Listed below are 9 crystals that contain platinum together with their mean nearest-neighbour distance, formation energy and density, as calculated with PBE in the unnamed plane-wave code.

| crystal | mean nearest-neighbour distance (Å) | formation energy (eV/atom) | density (g/cm³) |
|---|---|---|---|
| Cs4NbPtF12 (P-3m1) | 2.2351 | -2.6065 | 4.500 |
| Cs4PtIrF12 (P-3m1) | 2.2456 | -2.1937 | 5.196 |
| TiPtSi (Pnma) | 2.4847 | -1.0127 | 10.006 |
| Al4Pt3 (C2/m) | 2.4751 | -0.7574 | 9.260 |
| ZnPt3O6 (Cmmm) | 2.0296 | -0.6959 | 10.716 |
| Ni5Pt3Si7Ge (Pm) | 2.3491 | -0.5305 | 8.726 |
| PtAs2 (Pa-3) | 2.4743 | -0.5151 | 10.305 |
| Ti4PdPt3Si8 (Pm) | 2.4793 | -0.4894 | 7.268 |
| Be12Pt (I4/mmm) | 2.1586 | -0.0949 | 4.587 |

The mean nearest-neighbour distance spans a range from 2.0296 Å for ZnPt3O6 to 2.4847 Å for TiPtSi. The density does not follow the mean nearest-neighbour distance in any recognisable way across this set. Volumes from PBE tend to be slightly larger than measured values, so the densities come out slightly too low.